Crystals that contain scandium: volume per atom and density

The volume per atom and density shown here were calculated for 17 crystals that contain scandium with MACE at the MACE-MPA-0 level. The calculations say nothing about whether all of these crystals can be prepared. A number of them are purely hypothetical so far.

```
crystal     structure  volume per atom (Å³)  density (g/cm³)
ErSc          WC type                27.530              6.4
ScAlMgO4          R3m                11.075              3.4
ScTiN2         P4/nmm                10.476              4.8
Sc2ZrS2N2       P-6m2                16.980              3.8
YScGa4N6           Cm                12.944              5.3
ScBSO2             Cc                12.672              3.1
Ca2ScTaO6      P4/mmm                13.205              5.1
LaSc2FeO6       I-42m                12.442              5.1
ScAlO3           Pnma                 9.543              4.2
Sc2HfPbO6      Pmn2_1                12.748              7.4
Sc2Ti2O7         C2/m                13.518              3.3
Y3ScO6           P3m1                13.252              5.1
ScRuP           P-62m                15.094              6.5
Sc3InN4          Fmmm                11.778              5.4
ScVAl2Sb2        F222                19.660              5.5
Sc4GaIn3N8         Pm                11.860              6.2
Sc2InN3          Pmmm                11.961              5.7
```

The table shows no clear relation between density and volume per atom. The relation used here is density = mean atomic mass / volume per atom, with u and Å³ as units and a factor of 1.6605 to reach g/cm³. ErSc has the largest volume per atom in the table (27.530 Å³), and ScAlO3 has the smallest volume per atom (9.543 Å³).